The following table summarizes the mean nearest-neighbour distance and density of 8 crystals that contain manganese, as calculated with MACE at the MACE-MPA-0 level. Unlike the other columns, the mean atomic mass is determined by the composition alone and was not calculated.

\begin{tabular}{lrrr}
\hline
crystal & mean nearest-neighbour distance (Å) & density (g/cm³) & mean atomic mass (u) \\
\hline
MnFeB8 (P2/m) & 1.7626 & 4.607 & 20 \\
TiMnO3 (R-3) & 1.9451 & 4.385 & 30 \\
Mn3TeO6 (R-3) & 2.0206 & 5.058 & 39 \\
Mn5C2 (C2/c) & 1.9746 & 7.865 & 43 \\
VMn2Al (P4/mmm) & 2.5212 & 6.321 & 47 \\
Mn3Cu3Sn2 (Amm2) & 2.6418 & 8.258 & 74 \\
MnNiAuGe (F-43m) & 2.6912 & 10.603 & 96 \\
BaMnSb2 (I4/mmm) & 3.0654 & 5.879 & 109 \\
\hline
\end{tabular}

In most cases, the mean nearest-neighbour distance is larger where the mean atomic mass is higher. An exception is found for Mn5C2 and Mn3TeO6. The mean atomic mass of Mn5C2 is higher (43 u against 39 u), yet its mean nearest-neighbour distance is smaller (1.9746 Å against 2.0206 Å). Among the crystals considered, BaMnSb2 has the largest mean nearest-neighbour distance, at 3.0654 Å, while the smallest mean nearest-neighbour distance, 1.7626 Å, is obtained for MnFeB8.